# Computed shear modulus, elastic constant C12, Debye temperature and volume per atom of selected crystals of space group R3m that contain silicon

For 11 crystals of space group R3m that contain silicon, we calculated the shear modulus, elastic constant C12, Debye temperature and volume per atom with PET-OMat-S, using UPET 0.3.1, and collect the results in the following table.

| crystal | shear modulus (GPa) | C12 (GPa) | elastic Debye temperature (K) | volume per atom (Å³) |
|---|---|---|---|---|
| Si9Pb | 45 | 40 | 423.39 | 22.1 |
| ZrSiC2 | 54 | 83 | 493.60 | 13.6 |
| Si9Sn | 52 | 40 | 504.76 | 21.7 |
| Si6SnPb | 37 | 41 | 336.45 | 24.3 |
| ZrWSiN | 18 | 145 | 197.28 | 14.5 |
| TaAlSiC | 83 | 110 | 458.93 | 13.4 |
| MoSiC2 | 66 | 133 | 523.43 | 11.6 |
| VAlSiC | 85 | 93 | 660.17 | 12.0 |
| Si9Ge | 59 | 46 | 569.69 | 20.7 |
| Ni2PtRu2Si10 | 32 | 122 | 319.52 | 14.7 |
| VCoNiSi3 | 69 | 111 | 508.14 | 13.2 |

Looking down the table, one sees that the elastic constant C12 mostly runs opposite to the volume per atom: crystals with a larger volume per atom usually have a lower elastic constant C12. A comparison of ZrWSiN with VAlSiC runs against this tendency: ZrWSiN has a larger volume per atom (14.5 Å³ against 12.0 Å³), and yet its elastic constant C12, 145 GPa, is higher than the 93 GPa of VAlSiC. The comparison of Ni2PtRu2Si10 with ZrSiC2 gives a further counterexample. The volume per atom is larger for Ni2PtRu2Si10 (14.7 Å³) than for ZrSiC2 (13.6 Å³), while the elastic constant C12 is higher for Ni2PtRu2Si10 (122 GPa) than for ZrSiC2 (83 GPa).